We calculated the density of states near the Fermi level, defect formation energy and maximum shift of a host atom of 20 point defects in crystals that contain carbon with PBEsol, using Quantum ESPRESSO 7.5. The table collects the results.

| crystal | crystal structure | defect | DOS within 0.4 eV of the Fermi level (states/eV per atom) | defect formation energy (eV) | max. shift of a host atom (Å) |
|---|---|---|---|---|---|
| Ti2TaNbC4 | R3m | Ti-on-Nb antisite, cell of 32 atoms | 0.3 | -0.76 | 0.027 |
| Ti2CN | R-3m | C vacancy, cell of 27 atoms | 0.3 | 0.80 | 0.108 |
| Ti5CN4 | C2/m | Ti vacancy (next to 1 C and 5 N), cell of 29 atoms | 0.3 | 4.43 | 0.108 |
| ZrHfCN | P3m1 | H interstitial, cell of 37 atoms | 0.3 | 0.43 | 0.046 |
| La3InC | Pm-3m | C vacancy, cell of 39 atoms | 0.8 | -0.06 | 0.119 |
| Zr2HfCN2 | P3m1 | N vacancy (next to 6 Zr), cell of 23 atoms | 0.3 | 3.42 | 0.059 |
| TaC | rock salt | C vacancy, cell of 31 atoms | 0.3 | 0.72 | 0.042 |
| ZrHfC2 | R-3m | Zr vacancy, cell of 27 atoms | 0.3 | 9.53 | 0.105 |
| Si7C | P-4m2 | Si-on-C antisite, cell of 32 atoms | 0.1 | -1.73 | 0.295 |
| Ti2CS | P6_3/mmc | C interstitial, cell of 33 atoms | 0.3 | 3.72 | 0.638 |
| Ti2GaC | P6_3/mmc | Ga vacancy, cell of 31 atoms | 0.5 | 2.90 | 0.038 |
| Zr3CN2 | P-3m1 | Zr vacancy (next to 6 N), cell of 23 atoms | 0.2 | 4.25 | 0.111 |
| TiC | P6_3/mmc | C vacancy, cell of 31 atoms | 0.2 | 1.68 | 0.086 |
| TiMoC | P3m1 | Ti interstitial, cell of 28 atoms | 0.5 | 5.12 | 0.226 |
| Hf3TiC2N2 | R3m | N-on-C antisite (next to 3 Hf and 3 Ti), cell of 32 atoms | 0.3 | -1.86 | 0.025 |
| TaNbC2 | P4/mmm | Ta-on-Nb antisite, cell of 32 atoms | 0.3 | -0.12 | 0.013 |
| Zr4Al2CN | P-3m1 | Al interstitial, cell of 33 atoms | 0.4 | -0.35 | 1.808 |
| Ti3CN2 | Immm | Ti vacancy (site 2 of 2), cell of 29 atoms | 0.3 | 5.22 | 0.084 |
| Si8GeC7 | Cm | C vacancy (site 1 of 7), cell of 31 atoms | 0.1 | 2.59 | 0.330 |
| Hf4CN3 | R-3m | N vacancy (site 2 of 2), cell of 31 atoms | 0.3 | 3.65 | 0.043 |

Between the maximum shift of a host atom and the defect formation energy there is no clear pattern here.

All defects here are neutral. Their energies assume atoms are exchanged with the pure elements.